For this report I calculated the effective hole masses of 10 crystals of three elements, using PBE in CP2K, and the results are gathered in the table below. All structures had first been relaxed with LDA, and these relaxed structures were then used for the calculations. The mean atomic mass is fixed by the formula, so it is not one of the calculated results.

| crystal | structure | mean atomic mass (u) | hole mass (mₑ) |
|---|---|---|---|
| CaHfO3 | Pnma | 53 | 0.879 |
| PbSnS2 | P2_1/c | 98 | 0.257 |
| TiSi2O6 | C222 | 22 | 2.020 |
| MgZn4S5 | R3m | 45 | 0.446 |
| TaSbO5 | Pm | 55 | 2.100 |
| LaScO3 | P3m1 | 46 | 1.979 |
| Li5Br2Cl3 | R-3m | 30 | 0.836 |
| ScTaO4 | P-4m2 | 48 | 1.179 |
| ScInN2 | C2/m | 47 | 0.705 |
| SnSiO4 | I4_1md | 35 | 1.426 |

The effective hole mass is largest for TaSbO5, at 2.100 mₑ, and smallest for PbSnS2, at 0.257 mₑ. No clear trend links the mean atomic mass to the effective hole mass in this set of results. If the table is split into the 6 crystals that contain oxygen and the remainder, the mean effective hole mass is 1.597 mₑ for the first group and 0.561 mₑ for the second.